Using MACE 0.3.16 with MACE-MPA-0, the surface energy and mean nearest-neighbour distance of 12 films that contain indium were calculated, and they are listed in the following table.

| crystal | crystal structure | film | surface energy (J/m²) | mean nearest-neighbour distance (Å) |
|---|---|---|---|---|
| InGaZnO4(11-20) | R3m | 6.7 Å | 0.978 | 1.97 |
| Al2GaInP4(010) | Cm | 7.9 Å | 0.692 | 2.37 |
| Ga5InP6(010) | Cm | 17.5 Å | 0.683 | 2.38 |
| InP(110) | zinc blende | 16.6 Å | 0.565 | 2.56 |
| In4CuAg(100) | I422 | 6.9 Å | 0.485 | 2.77 |
| LiIn4Cu(100) | I422 | 13.5 Å | 0.478 | 2.78 |
| GaInSbP(11-20) | P3m1 | 8.4 Å | 0.424 | 2.48 |
| InAs(10-10) | wurtzite | 7.6 Å | 0.423 | 2.64 |
| LiInS2(11-20) | R3m | 7.5 Å | 0.314 | 2.47 |
| InBSb2(11-20) | P3m1 | 4.0 Å | 0.238 | 2.38 |
| AlInCu2Se4(11-20) | P-3m1 | 9.9 Å | 0.149 | 2.41 |
| InBP2(11-20) | R3m | 7.3 Å | 0.054 | 2.09 |

No clear connection between the mean nearest-neighbour distance and the surface energy can be seen in this table. With a mean nearest-neighbour distance of 2.38 Å, Ga5InP6(010) is very close to AlInCu2Se4(11-20) (2.41 Å), but its surface energy of 0.683 J/m² differs clearly from the 0.149 J/m² of AlInCu2Se4(11-20). The mean nearest-neighbour distance ranges from 1.97 Å for InGaZnO4(11-20) to 2.78 Å for LiIn4Cu(100).